Calculated with WC in Elk, the net spin moment per atom and Fermi velocity of 12 crystals of two elements are collected in the table below. All calculations use structures previously relaxed with PBEsol.

| crystal | structure | net moment per atom (μB) | mean Fermi velocity (×10⁵ m/s) |
|---|---|---|---|
| ZnFe3 | Cu3Au type | 1.635 | 2.79 |
| MnS | NiAs type | 0.000 | 2.49 |
| CrTe | NiAs type | 1.674 | 3.63 |
| Fe2Ni | antifluorite | 2.106 | 2.54 |
| TiCo | CsCl type | 0.339 | 3.26 |
| CoCu2 | fluorite | 0.528 | 1.54 |
| FeNi | P4/mmm | 1.558 | 4.50 |
| SmH2 | fluorite | 1.954 | 0.47 |
| LiFe3 | Cu3Au type | 1.407 | 3.31 |
| ErGa3 | Cu3Au type | 0.621 | 1.47 |
| ZnNi3 | Cu3Au type | 0.311 | 2.49 |
| FePd | P4/mmm | 1.617 | 4.84 |

Fe2Ni has the largest net spin moment per atom, 2.106 μB, while MnS has the smallest, 0.000 μB. No clear link between the Fermi velocity and the net spin moment per atom appears in these data. Of the crystals listed, 5 contain iron. Their mean net spin moment per atom is 1.665 μB, while that of the others is 0.775 μB.